How silver-doped crystals compare in substitution energy and gap between filled and empty levels

The table below lists the substitution energy and gap between filled and empty levels of 7 silver-doped crystals, all calculated with PBE in CP2K.

```
crystal	crystal structure	defect	substitution energy (eV)	gap between filled and empty levels (eV)
GeO2	P4_2/mnm	Ag-doped, −2% biaxial strain in the (001) plane, cell of 24 atoms	6.6	0.000
HfSiO4	F-43m	Ag-doped, cell of 24 atoms	12.0	0.107
HfTiO4	F-43m	Ag-doped, cell of 24 atoms	14.0	0.173
SrTiO3	cubic perovskite	Ag-doped, cell of 40 atoms	7.5	0.000
RbHfCuN2	P-4m2	Ag-doped, cell of 30 atoms	1.4	0.164
CuP2	P2_1/c	Ag-doped, cell of 24 atoms	0.5	0.869
MgTiB2O6	R-3	Ag-doped, cell of 40 atoms	6.1	0.000
```

Of all the crystals listed, Ag-doped HfTiO4 has the highest substitution energy (14.0 eV) and Ag-doped CuP2 the lowest substitution energy (0.5 eV). As far as this table goes, substitution energy and gap between filled and empty levels appear unrelated.